Computed minimum direct gaps for crystals that contain gallium

Using PBE in CP2K, we calculated the minimum direct gaps of 11 crystals that contain gallium, and the results are collected in the table below. The crystal structures had already been relaxed with r2SCAN before these calculations were made. The mean atomic mass in the table is not a calculated result, but follows directly from each formula.

| crystal | structure | mean atomic mass (u) | minimum direct gap (eV) |
|---|---|---|---|
| AlGaIn4N6 | Cm | 53 | 0.50 |
| Ga2O3 | C2/m | 37 | 2.33 |
| AlGaIn6S8 | Amm2 | 65 | 0.87 |
| Li3Al2GaO6 | C2/m | 20 | 5.56 |
| Sc2GaN3 | Cmc2_1 | 34 | 1.05 |
| AlGa3O6 | R3 | 33 | 3.60 |
| AlGaIn6Te8 | Amm2 | 113 | 0.18 |
| AlGa2N3 | C2/m | 35 | 0.87 |
| Sc2Al3GaN6 | Amm2 | 27 | 1.76 |
| GaCuS2 | I-42d | 49 | 0.78 |
| AlGaIn6Se8 | Amm2 | 89 | 0.44 |

Li3Al2GaO6 has the largest minimum direct gap in the table, 5.56 eV, and AlGaIn6Te8 the smallest minimum direct gap, 0.18 eV. The mean atomic mass and the minimum direct gap pull in opposite directions for most of these crystals, a higher mean atomic mass generally coming with a smaller minimum direct gap. One pair that breaks the pattern is Ga2O3 and Sc2GaN3. Although Ga2O3 has a higher mean atomic mass (37 u, compared with 34 u for Sc2GaN3), its minimum direct gap is larger (2.33 eV, compared with 1.05 eV). Among the 3 crystals that contain oxygen, the mean minimum direct gap comes to 3.83 eV, whereas the other crystals average 0.81 eV. Where only one element changes, going down a group of the periodic table, the minimum direct gap drops each time (AlGaIn6S8 0.87 eV, AlGaIn6Se8 0.44 eV, AlGaIn6Te8 0.18 eV).